Listed here are 9 crystals of space group Imm2 together with their minimum direct gap and effective electron mass. The calculations used mBJ as implemented in VASP. The structures used here had earlier been relaxed with r2SCAN. The mean atomic mass is not a calculated result. It follows from the formula.

| crystal | minimum direct gap (eV) | electron mass (mₑ) | mean atomic mass (u) |
|---|---|---|---|
| B3PN2 | 1.70 | 0.37 | 15 |
| Si2GeSnO8 | 4.46 | 0.37 | 31 |
| SiGe2SnO8 | 3.64 | 0.32 | 35 |
| Al2GaB2As5 | 1.02 | 0.37 | 52 |
| Al4AgAu3O8 | 1.18 | 0.62 | 58 |
| Al3Sb2As | 1.75 | 0.31 | 67 |
| Zn2HgSe2S | 1.61 | 0.18 | 87 |
| Zn3CdHgSe5 | 1.72 | 0.17 | 90 |
| AgAu3Bi4O8 | 2.01 | 0.46 | 104 |

The minimum direct gap is largest for Si2GeSnO8 and smallest for Al2GaB2As5, at 4.46 eV and 1.02 eV respectively. Across these crystals, knowing the effective electron mass says little about the minimum direct gap. A mean minimum direct gap of 2.82 eV holds for the 4 crystals that contain oxygen, against 1.56 eV for the rest.